A table of Poisson's ratio, density and Young's modulus for crystals that contain sodium

Here we look at 9 crystals that contain sodium. For each one, the Poisson's ratio, density and Young's modulus were calculated with PET-OMat-S, using UPET.

```
crystal      structure  Poisson's ratio  density (g/cm³)  Young's modulus (GPa)
NaSbTe2         P4/mmm           0.3742              5.4                   30.4
Na6MnCl8         Fm-3m           0.2592              2.2                   30.7
Cs2NaCoF6        Fm-3m           0.3043              4.5                   42.3
Na2VF6           P-31m           0.2735              2.9                   57.1
Na5Br2Cl3         Immm           0.2520              2.5                   32.5
NaLiAu2Ge2        Imm2           0.3304              8.0                   53.4
Na4Zn3HgAs4      I-42m           0.3009              5.0                   42.8
Na3P          P6_3/mmc           0.2504              1.8                   35.9
Na3Ag3As2         R-3m           0.3529              4.7                   26.1
```

As a rule, crystals with a higher density also have a higher Poisson's ratio, though there are exceptions. Compare Na5Br2Cl3 with Na6MnCl8. Although Na5Br2Cl3 has the higher density of the two (2.5 g/cm³ and 2.2 g/cm³), its Poisson's ratio of 0.2520 is lower than the 0.2592 of Na6MnCl8. The highest density in this table is that of NaLiAu2Ge2, 8.0 g/cm³, while the lowest is that of Na3P, 1.8 g/cm³.